Results for crystals of space group I-4: band gap, effective hole mass and effective electron mass

This table collects the band gap, effective hole mass and effective electron mass of 8 crystals of space group I-4. The values come from LDA calculations carried out in GPAW 26.7.0. The crystal structures were relaxed beforehand with PBE. Mean atomic masses are taken from the formulas, not from the calculations.

```
crystal     band gap (eV)  hole mass (mₑ)  mean atomic mass (u)  electron mass (mₑ)
ZnGa2Te4             0.86            0.18                102.18                0.09
GaInHgTe4            0.46            0.13                127.93                0.06
LiPbBO4              1.22            2.66                 41.28                0.60
Ga2CdTe4             0.87            0.19                108.89                0.09
AlGaCu2Te4           0.39            0.12                 91.77                0.05
Ga2HgTe4             0.54            0.14                121.49                0.07
GaAuGeSe4            0.42            0.15                 93.60                0.07
InPS4                2.13            0.90                 45.67                0.41
```

LiPbBO4 shows the largest effective hole mass of the set, 2.66 mₑ, and AlGaCu2Te4 the smallest, 0.12 mₑ. Crystals with a larger effective hole mass tend to have a larger effective electron mass as well. Crystals that contain tellurium, 5 in number, show a mean effective hole mass of 0.15 mₑ, while the others show 1.24 mₑ.